The table lists 6 crystals of space group R3 that contain arsenic with their transverse speed of sound, Young's modulus and volume per atom, calculated with PET-OMAD-S in UPET 0.3.1.

| crystal | transverse speed of sound (km/s) | Young's modulus (GPa) | volume per atom (Å³) |
|---|---|---|---|
| Al5InAsP5 | 3.5 | 97.5 | 21.587 |
| AlGa7As6N2 | 2.8 | 115.5 | 17.937 |
| Ga7Sb3AsP3 | 2.7 | 90.7 | 23.662 |
| Pt4As7N | 2.6 | 181.5 | 16.928 |
| Ga7Sb3As4 | 2.5 | 84.9 | 25.026 |
| AlGa7Sb2As6 | 2.4 | 81.6 | 22.096 |

Comparing any two crystals, the one with the larger volume per atom usually has the lower Young's modulus. The tendency does not hold for Ga7Sb3AsP3 and AlGa7Sb2As6. Although Ga7Sb3AsP3 has the larger volume per atom, 23.662 Å³ compared with 22.096 Å³, its Young's modulus of 90.7 GPa is higher than the 81.6 GPa of AlGa7Sb2As6. Among these crystals, Pt4As7N has the smallest volume per atom, 16.928 Å³, while that of Ga7Sb3As4 is largest, 25.026 Å³.